# Computed maximum atomic spin moment and density of states near the Fermi level across crystals that contain gadolinium

Calculated maximum atomic spin moment and density of states near the Fermi level for 6 crystals that contain gadolinium (LDA (VWN), FLEUR). All crystal structures had first been relaxed with PBE.

| crystal | max. spin moment of an atom (μB) | DOS within 0.2 eV of the Fermi level (states/eV per atom) |
|---|---|---|
| GdZn3 (Pmmm) | 7.13 | 0.90 |
| GdV2Ge2 (I4/mmm) | 6.95 | 0.44 |
| GdNiRuSi2 (I-4m2) | 6.94 | 0.54 |
| GdHf2Ge2 (I4/mmm) | 6.91 | 0.94 |
| GdMn2Ge2 (I4/mmm) | 6.88 | 0.65 |
| GdScSb4 (Amm2) | 6.87 | 0.65 |

Between the maximum atomic spin moment and the density of states near the Fermi level there is no clear connection in this set. Of all entries, GdHf2Ge2 shows the highest density of states near the Fermi level (0.94 states/eV per atom) and GdV2Ge2 the lowest (0.44 states/eV per atom).